Crystals of space group I-4 that contain sulfur: mean nearest-neighbour distance and formation energy

All values in the table were calculated with r2SCAN using VASP. They cover the mean nearest-neighbour distance and formation energy of 6 crystals of space group I-4 that contain sulfur.

| crystal | mean nearest-neighbour distance (Å) | formation energy (eV/atom) |
|---|---|---|
| In2HgS4 | 2.4934 | -0.60 |
| AlTlAg2S4 | 2.3718 | -0.57 |
| AlAsS4 | 2.1947 | -0.54 |
| GaAsS4 | 2.1984 | -0.36 |
| InAsS4 | 2.2279 | -0.33 |
| GeCS4 | 1.9044 | 0.06 |

- In2HgS4 marks the upper end of the mean nearest-neighbour distance range with 2.4934 Å, and GeCS4 the lower end with 1.9044 Å.
- Crystals with a larger mean nearest-neighbour distance tend to have a lower formation energy.
- InAsS4 has a larger mean nearest-neighbour distance than AlAsS4, 2.2279 Å against 2.1947 Å, but a higher formation energy, -0.33 eV/atom against -0.54 eV/atom. This runs against the trend.
- Replacing one element by the next one down its group raises the mean nearest-neighbour distance each time: AlAsS4 2.1947 Å, GaAsS4 2.1984 Å, InAsS4 2.2279 Å.